# Overview of mean nearest-neighbour distance, longitudinal speed of sound and Poisson's ratio in crystals of space group Pmmm

This table collects calculated mean nearest-neighbour distance, longitudinal speed of sound and Poisson's ratio for 8 crystals of space group Pmmm, obtained with PET-OMat-S in UPET 0.3.1.

```
crystal      mean nearest-neighbour distance (Å)  longitudinal speed of sound (km/s)  Poisson's ratio
Li5MoAsPN                                   2.18                               6.506             0.21
Mn3Co2Ni7                                   2.51                               5.724             0.28
Co3Pd                                       2.45                               5.362             0.29
TiTaCoRu                                    2.66                               5.259             0.34
TiTaAlCo                                    2.70                               4.965             0.35
LiLaVAs2                                    2.71                               4.689             0.24
CoNiCuPt                                    2.59                               4.634             0.31
Rb2Ge2I3Cl3                                 2.97                               3.101             0.29
```

In this table, the longitudinal speed of sound tends to fall as the mean nearest-neighbour distance rises. The tendency does not hold for TiTaAlCo and CoNiCuPt. With 2.70 Å against 2.59 Å, TiTaAlCo leads in mean nearest-neighbour distance, while its longitudinal speed of sound of 4.965 km/s is higher than the 4.634 km/s of CoNiCuPt. Of all entries, Rb2Ge2I3Cl3 has the largest mean nearest-neighbour distance, 2.97 Å, and Li5MoAsPN the smallest, 2.18 Å.